### Results for crystals of space group Pm: maximum atomic spin moment and formation energy

For 11 crystals of space group Pm, the maximum atomic spin moment and formation energy were calculated with PBEsol, using GPAW 26.7.0, and are summarised in the table. The mean atomic mass follows directly from the formula of each crystal and is not a calculated result.

| crystal | mean atomic mass (u) | max. spin moment of an atom (μB) | formation energy (eV/atom) |
|---|---|---|---|
| Fe3Co3Ni3Pd2Pt | 77 | 2.75 | 0.003 |
| Fe9NiPdPt | 72 | 2.71 | 0.044 |
| Fe2Co3Ni6Pt | 70 | 2.72 | −0.041 |
| Hf2TiWO8 | 60 | 0.29 | −2.929 |
| MnFe3Co2Ni6 | 58 | 2.96 | −0.010 |
| VCo8Si2Ge | 54 | 0.44 | −0.362 |
| Al3CoNiCu | 44 | 0.39 | −0.502 |
| HfTiNbVO8 | 42 | 1.52 | −2.891 |
| Fe3NiB4 | 34 | 0.89 | −0.411 |
| MgCo3O4 | 33 | 2.50 | −1.079 |
| CuSiH2O4 | 20 | 0.61 | −1.523 |

Of the crystals listed, MnFe3Co2Ni6 has the largest maximum atomic spin moment, at 2.96 μB, and Hf2TiWO8 the smallest, at 0.29 μB. The maximum atomic spin moment and the formation energy tend to rise together, with a larger maximum atomic spin moment usually accompanied by a higher formation energy. An exception is seen for HfTiNbVO8 and VCo8Si2Ge: HfTiNbVO8 has the larger maximum atomic spin moment of the two (1.52 μB against 0.44 μB), yet its formation energy is lower (−2.891 eV/atom against −0.362 eV/atom). Likewise, the tendency is not followed by MnFe3Co2Ni6 and Fe9NiPdPt. A larger maximum atomic spin moment is found for MnFe3Co2Ni6 than for Fe9NiPdPt (2.96 μB and 2.71 μB, respectively), while the formation energy of MnFe3Co2Ni6, at −0.010 eV/atom, is lower than that of Fe9NiPdPt, at 0.044 eV/atom. The 3 crystals that contain platinum have a mean maximum atomic spin moment of 2.73 μB, the others one of 1.20 μB. Calculations of this kind do not show whether all of these crystals can be made, and some of them exist only on paper.